This table gives substitution energy and distance to the site's neighbours for 11 tin-doped crystals. Calculations done in SevenNet at the SevenNet-0 level.

```
crystal   crystal structure                                                              defect  substitution energy (eV)  mean distance to neighbours (Å)
AlP             zinc blende                                          Sn-doped, cell of 54 atoms                       1.3                             2.55
BPO4                    I-4                                          Sn-doped, cell of 30 atoms                       5.3                             1.95
Al5SbAs4                I-4                                          Sn-doped, cell of 40 atoms                       0.8                             2.62
ZnSe               wurtzite                                          Sn-doped, cell of 36 atoms                       1.2                             2.73
Hf3Si2               P4/mbm                                          Sn-doped, cell of 30 atoms                       1.4                             2.87
AlPt                  P2_13                                          Sn-doped, cell of 32 atoms                       2.9                             2.82
CaAlSi                P-6m2                                          Sn-doped, cell of 24 atoms                       0.3                             2.60
K2NaInP2               C2/c                                          Sn-doped, cell of 24 atoms                       0.2                             2.65
Ga2SeS2              I4_1md                                          Sn-doped, cell of 30 atoms                       0.9                             2.55
Tl                      hcp  Sn-doped, −1% biaxial strain in the (0001) plane, cell of 36 atoms                       0.0                             3.48
InF3                   R-3c                                          Sn-doped, cell of 32 atoms                       0.1                             2.02
```

For distance to the site's neighbours, Sn-doped Tl is at the top with 3.48 Å and Sn-doped BPO4 at the bottom with 1.95 Å. No clear link between distance to the site's neighbours and substitution energy in this table. The defect energies use the pure elements as the source and sink of atoms. All defects are neutral.